## The maximum shift of a host atom and outward shift of the neighbours of point defects in crystals that contain germanium

Calculations with PBEsol in Quantum ESPRESSO gave the maximum shift of a host atom and outward shift of the neighbours of 17 point defects in crystals that contain germanium. The table below shows the results.

<table>
<tr><th>crystal</th><th>crystal structure</th><th>defect</th><th>max. shift of a host atom (Å)</th><th>mean outward shift of neighbours (Å)</th></tr>
<tr><td>Si3Ge4Sn</td><td>R3m</td><td>Ge vacancy (site 2 of 4), cell of 31 atoms</td><td>0.70</td><td>−0.32</td></tr>
<tr><td>SiGe5N8</td><td>Pm</td><td>Si-on-Ge antisite (site 1 of 5), cell of 28 atoms</td><td>0.09</td><td>−0.08</td></tr>
<tr><td>Si2GeN4</td><td>Cc</td><td>N vacancy (site 2 of 4), cell of 27 atoms</td><td>0.34</td><td>−0.08</td></tr>
<tr><td>Hf2SiGeO8</td><td>I-4</td><td>Si-on-Hf antisite (site 1 of 2), cell of 24 atoms</td><td>0.29</td><td>−0.07</td></tr>
<tr><td>Si5GeSn2</td><td>Pmm2</td><td>Si-on-Ge antisite, cell of 32 atoms</td><td>0.04</td><td>−0.04</td></tr>
<tr><td>Si5Ge9</td><td>R3m</td><td>Si-on-Ge antisite (site 7 of 9), cell of 42 atoms</td><td>0.04</td><td>−0.04</td></tr>
<tr><td>MoSiGe</td><td>I4mm</td><td>Ge vacancy, cell of 26 atoms</td><td>0.18</td><td>−0.02</td></tr>
<tr><td>W2MoSi4Ge2</td><td>Fmm2</td><td>Si vacancy (next to 2 Ge, 3 Mo, 3 Si and 2 W), cell of 26 atoms</td><td>0.14</td><td>0.00</td></tr>
<tr><td>Pt2SiGe</td><td>P4mm</td><td>Ge-on-Pt antisite (next to 4 Ge and 2 Si), cell of 32 atoms</td><td>0.11</td><td>0.04</td></tr>
<tr><td>BaCaGe2O6</td><td>P4/mmm</td><td>Ba vacancy, cell of 39 atoms</td><td>0.08</td><td>0.05</td></tr>
<tr><td>RuGe</td><td>CsCl type</td><td>Ge-on-Ru antisite, cell of 32 atoms</td><td>0.07</td><td>0.07</td></tr>
<tr><td>V6HgGe</td><td>Pm-3</td><td>Hg-on-Ge antisite, cell of 32 atoms</td><td>0.13</td><td>0.12</td></tr>
<tr><td>GeSnTe2</td><td>Pm</td><td>Te-on-Ge antisite (site 1 of 2), cell of 24 atoms</td><td>0.28</td><td>0.13</td></tr>
<tr><td>ZrGe3O8</td><td>Pmmm</td><td>Ge vacancy (site 3 of 3), cell of 35 atoms</td><td>0.64</td><td>0.18</td></tr>
<tr><td>Si5Ge4C</td><td>Imm2</td><td>C-on-Si antisite (next to 2 C), cell of 30 atoms</td><td>0.58</td><td>0.24</td></tr>
<tr><td>GeSn3Te4</td><td>R3m</td><td>Ge vacancy, cell of 31 atoms</td><td>0.26</td><td>0.26</td></tr>
<tr><td>Ge3N4</td><td>Fd-3m</td><td>Ge vacancy (4-fold site), cell of 27 atoms</td><td>0.28</td><td>0.27</td></tr>
</table>

No clear link between the maximum shift of a host atom and the outward shift of the neighbours appears in these data.